I used GPAW with r2SCAN to calculate the ionisation energy, band gap and electron affinity of the 12 films with (11-20) faces in this table. Structure relaxation was done earlier, with PBEsol.

| crystal | crystal structure | film | ionisation energy (eV) | band gap (eV) | electron affinity (eV) |
|---|---|---|---|---|---|
| Al3As2P(11-20) | P3m1 | 5.9 Å | 5.65 | 0.5 | 5.103 |
| Al2GaAs2P(11-20) | P3m1 | 5.9 Å | 5.60 | 0.6 | 5.021 |
| Ga2InAs2P(11-20) | P3m1 | 6.1 Å | 5.36 | 0.6 | 4.728 |
| GaAlAs2(11-20) | R3m | 10.0 Å | 5.42 | 1.1 | 4.361 |
| AlGa2As3(11-20) | – | 8 Å, As at the surface | 5.41 | 1.4 | 4.053 |
| In2SbP(11-20) | R3m | 4.4 Å | 5.27 | 1.8 | 3.522 |
| Al2AsP(11-20) | P3m1 | 11.8 Å | 5.78 | 2.0 | 3.827 |
| GaInP2(11-20) | P3m1 | 4.0 Å | 5.90 | 2.2 | 3.741 |
| SiGe2Sn(11-20) | R3m | 4.1 Å, H-capped | 5.12 | 2.2 | 2.943 |
| LiScS2(11-20) | P-6m2 | 4.3 Å | 5.77 | 2.4 | 3.355 |
| SiGe(11-20) | wurtzite | 5.8 Å, H-capped | 5.27 | 2.5 | 2.807 |
| Na3YCl6(11-20) | R-3 | 3.5 Å | 7.03 | 5.4 | 1.671 |

Set side by side, the band gaps and ionisation energies of these crystals show no clear pattern. Na3YCl6(11-20) has the highest ionisation energy in the table, 7.03 eV, and SiGe2Sn(11-20) has the lowest ionisation energy, 5.12 eV.